Calculated ionisation energy, electron affinity, surface energy and mean nearest-neighbour distance of films that contain antimony

Each row of the table is one of 7 films that contain antimony. The columns give the ionisation energy, electron affinity, surface energy and mean nearest-neighbour distance. These are results of PBEsol calculations in VASP.

| crystal | crystal structure | film | ionisation energy (eV) | electron affinity (eV) | surface energy (J/m²) | mean nearest-neighbour distance (Å) |
|---|---|---|---|---|---|---|
| Al3SbAs2(100) | Imm2 | 8.3 Å | 5.216 | 4.3 | 0.7 | 2.4785 |
| BaSbBr(010) | Fdd2 | 10.2 Å | 3.594 | 3.2 | 0.3 | 2.9759 |
| AuSbTe2(11-20) | R3m | 4.2 Å | 3.986 | 3.9 | 0.4 | 2.6723 |
| Ga4InSb5(11-20) | R3m | 4.4 Å | 4.836 | 3.9 | 0.4 | 2.6280 |
| Al2Ga3Sb3As2(010) | Cm | 6.3 Å | 4.920 | 4.9 | 0.7 | 2.5147 |
| GaIn2Sb2As(11-20) | P3m1 | 6.6 Å | 4.699 | 4.6 | 0.5 | 2.6448 |
| Ga3SbAs2(010) | Imm2 | 12.3 Å | 4.552 | 4.1 | 0.7 | 2.4831 |

As a rule, a higher surface energy goes with a smaller mean nearest-neighbour distance in this table. Not every pair follows the trend. For GaIn2Sb2As(11-20), the surface energy is 0.5 J/m² and the mean nearest-neighbour distance is 2.6448 Å. For Ga4InSb5(11-20), they are 0.4 J/m² and 2.6280 Å. So GaIn2Sb2As(11-20) has the higher surface energy but the larger mean nearest-neighbour distance. BaSbBr(010) has the largest mean nearest-neighbour distance, with 2.9759 Å. Al3SbAs2(100) has the smallest, with 2.4785 Å.